# Results for crystals that contain arsenic: band gaps

For 14 crystals that contain arsenic, I calculated the band gaps with HSE06+D3(BJ) in the unnamed code, and the results are in the table below. The crystal structures were relaxed with PBE before these calculations. The average atomic mass column needs no calculation beyond the formula itself.

| crystal | structure | mean atomic mass (u) | band gap (eV) |
|---|---|---|---|
| Al4BiSbAs2 | R3m | 74 | 0.4 |
| Ga7Sb3As3P | P1 | 79 | 0.9 |
| Al4SbAs2N | R3m | 49 | 0.0 |
| Li2TaAsO6 | R3 | 37 | 4.3 |
| Rb6BiAs | P4/mmm | 100 | 0.5 |
| Al7Sb3As3P | P1 | 58 | 1.9 |
| Ga5As4P | R3m | 68 | 1.3 |
| In7Sb3As3P | P1 | 102 | 0.2 |
| Al2Ga3SbAs4 | R3m | 68 | 0.6 |
| Al2In2AsP3 | Fmm2 | 56 | 2.0 |
| GaIn2As2P | P3m1 | 80 | 0.3 |
| Al3GaAsP3 | Cm | 40 | 2.2 |
| Al2In2As3P | Fmm2 | 67 | 1.5 |
| AlInAs2 | P-4m2 | 73 | 1.2 |

On the whole, the mean atomic mass falls as the band gap rises in this table. Against this, Ga7Sb3As3P has a larger band gap than Al4SbAs2N (0.9 eV against 0.0 eV), while its mean atomic mass is higher: 79 u against 49 u. With one element moving down its group, as in Al7Sb3As3P 1.9 eV, Ga7Sb3As3P 0.9 eV, In7Sb3As3P 0.2 eV, the band gap falls throughout. Averaged over the 6 crystals that contain antimony, the band gap comes to 0.7 eV. For the rest it is 1.7 eV.